### Crystals that contain titanium: mean nearest-neighbour distance and formation energy

The table below lists the mean nearest-neighbour distance and formation energy of 11 crystals that contain titanium, calculated with PBE in the unnamed code.

| crystal | structure | mean nearest-neighbour distance (Å) | formation energy (eV/atom) |
|---|---|---|---|
| Ti3WO8 | Cmmm | 1.961 | -2.72 |
| KLaTi2O6 | Pmm2 | 2.060 | -3.04 |
| KTi2FeO6 | P4/mmm | 2.075 | -2.07 |
| TiTaV2C4 | P2/c | 2.110 | -0.65 |
| TiW2N3 | I4/mmm | 2.112 | -0.47 |
| HfTi3O8 | I4/mmm | 2.112 | -2.87 |
| TiMo5N6 | P-3m1 | 2.150 | -0.36 |
| Ba2TiSnO6 | P4/mmm | 2.185 | -2.63 |
| TiV4Si3 | I4/mcm | 2.467 | -0.56 |
| Ti3WSi8 | Cm | 2.499 | -0.40 |
| HfTi2TaSi4 | Pmmm | 2.626 | -0.42 |

The mean nearest-neighbour distance ranges from 1.961 Å for Ti3WO8 to 2.626 Å for HfTi2TaSi4. There is a general tendency for the formation energy to be higher in crystals whose mean nearest-neighbour distance is larger. HfTi3O8 and KTi2FeO6 run against this tendency. HfTi3O8 has the larger mean nearest-neighbour distance of the two (2.112 Å against 2.075 Å), yet its formation energy is lower (-2.87 eV/atom against -2.07 eV/atom).